Calculated formation energy and minimum optical phonon frequency for a set of crystals that contain zinc

The table below lists the formation energy and minimum optical phonon frequency of 6 crystals that contain zinc, calculated with PBEsol in Quantum ESPRESSO.

```json
[
  {"crystal": "Zn3CdO4 (Cm)", "formation energy (eV/atom)": -1.325, "min. optical phonon at Γ (cm⁻¹)": 57.26},
  {"crystal": "CaZn2SeS2 (P3m1)", "formation energy (eV/atom)": -1.056, "min. optical phonon at Γ (cm⁻¹)": 25.39},
  {"crystal": "CaZn2As2 (P-3m1)", "formation energy (eV/atom)": -0.647, "min. optical phonon at Γ (cm⁻¹)": 66.64},
  {"crystal": "MgZn2Te3 (I-4m2)", "formation energy (eV/atom)": -0.517, "min. optical phonon at Γ (cm⁻¹)": 45.51},
  {"crystal": "MnZn3 (Cu3Au type)", "formation energy (eV/atom)": -0.016, "min. optical phonon at Γ (cm⁻¹)": 153.46},
  {"crystal": "NaZn2 (P6/mmm)", "formation energy (eV/atom)": 0.094, "min. optical phonon at Γ (cm⁻¹)": 71.75}
]
```

The highest formation energy in the table, 0.094 eV/atom, is found for NaZn2. At the other end, Zn3CdO4 has the lowest formation energy, −1.325 eV/atom. In this set, a higher minimum optical phonon frequency generally comes with a higher formation energy, although the relation is not strict. The trend has exceptions. Zn3CdO4 has a higher minimum optical phonon frequency than CaZn2SeS2 (57.26 cm⁻¹ against 25.39 cm⁻¹), yet its formation energy, −1.325 eV/atom, is lower than that of CaZn2SeS2, −1.056 eV/atom.